For 7 crystals that contain silicon we compute the density, mean nearest-neighbour distance and effective hole mass with HSE06, using the unnamed code, and collect the results in the table below. The column of mean atomic masses follows from the formulas and owes nothing to the calculations.

```
crystal	structure	mean atomic mass (u)	density (g/cm³)	mean nearest-neighbour distance (Å)	hole mass (mₑ)
Zr3Mn3Ir3SiGe2	Imm2	99.0	11.26	2.648	0.3
MgSiSb2	I-42d	74.0	4.09	2.642	0.2
LuSiO	R-3m	73.0	7.42	2.264	0.6
MgSiSbAs	P-4	62.3	3.91	2.511	0.2
NaCdAgSiS4	I-4	49.9	3.56	2.316	1.2
MgBeSi2As4	I-4	48.6	3.83	2.352	0.3
Si3Ge2SnN8	Pm	32.9	4.57	1.770	1.3
```

Among these crystals, Zr3Mn3Ir3SiGe2 has the largest mean nearest-neighbour distance, 2.648 Å, and Si3Ge2SnN8 the smallest, 1.770 Å. As a rule, though not without exception, the crystals with the larger effective hole mass show the smaller mean nearest-neighbour distance. One exception concerns Zr3Mn3Ir3SiGe2 and MgSiSbAs: Zr3Mn3Ir3SiGe2 has the larger effective hole mass, 0.3 mₑ compared with 0.2 mₑ, but its mean nearest-neighbour distance, 2.648 Å, is larger than the 2.511 Å of MgSiSbAs.